This section collects the work function, net spin moment per atom and density of states near the Fermi level of 9 films that contain antimony. Every value was obtained from LDA calculations carried out in CP2K 2026.2. Structural relaxation had been carried out with PBEsol before the properties were calculated.

```
crystal         crystal structure    film  work function (eV)  net moment per atom (μB)  DOS within 0.2 eV of the Fermi level (states/eV per atom)
MnNi2Sb(110)              Heusler   6.3 Å                 4.5                     1.096                                                        0.7
CrSb(10-10)             NiAs type   3.4 Å                 4.9                     1.584                                                        1.0
MnCo2Sb(110)              Heusler   8.4 Å                 4.5                     1.333                                                        0.6
MnSiSb2(11-20)               P3m1   8.1 Å                 4.8                     0.783                                                        0.6
Cr2SbAs(100)               Pmn2_1   5.5 Å                 4.5                     1.481                                                        0.6
MnNiSb(110)          half-Heusler  10.3 Å                 4.5                     1.336                                                        0.4
VSb2(101)                  I4/mcm   6.3 Å                 4.7                     0.261                                                        0.8
NaFe2Sb2(100)              I4/mmm   3.5 Å                 4.3                     1.023                                                        0.6
Cr2SbTe(11-20)              P-6m2   6.0 Å                 4.5                     1.655                                                        0.6
```

Among all entries, the largest net spin moment per atom is found for Cr2SbTe(11-20) and the smallest net spin moment per atom for VSb2(101), with values of 1.655 μB and 0.261 μB respectively. Comparing the net spin moment per atom with the density of states near the Fermi level across the table reveals no clear trend. The 3 crystals that contain chromium have a mean net spin moment per atom of 1.573 μB, while the mean for the remaining crystals is 0.972 μB.